Below you will find 6 crystals that contain tellurium, together with their minimum direct gap and effective hole mass. These numbers were calculated using VASP and vdW-DF-cx. These calculations start from crystal structures that had been relaxed with another method, namely r2SCAN. Bear in mind that the mean atomic mass needs no calculation of this kind, since it comes straight from the formula.

| crystal | mean atomic mass (u) | minimum direct gap (eV) | hole mass (mₑ) |
|---|---|---|---|
| Zn2TeSe (I-42d) | 84.33 | 1.1 | 0.2 |
| Be4HgTe5 (I-4) | 87.46 | 2.2 | 0.3 |
| Zn2AlAgTe4 (I-42m) | 97.00 | 1.0 | 0.2 |
| Zn4HgTe5 (I-4) | 110.01 | 0.7 | 0.1 |
| Mg4HgTe5 (I-4) | 93.58 | 1.7 | 0.4 |
| Ca2AlAgTe4 (I-42m) | 90.68 | 1.8 | 2.1 |

- The largest minimum direct gap in this table is that of Be4HgTe5, 2.2 eV, while the smallest is that of Zn4HgTe5, 0.7 eV.
- As a rule, crystals with a larger minimum direct gap also have a larger effective hole mass, though there are exceptions.
- Compared with Mg4HgTe5, Be4HgTe5 has the larger minimum direct gap (2.2 eV against 1.7 eV), yet its effective hole mass of 0.3 mₑ is smaller than the 0.4 mₑ of Mg4HgTe5.
- Among the crystals in the table, 3 contain zinc. Their mean minimum direct gap is 0.9 eV, whereas the mean for the others is 1.9 eV.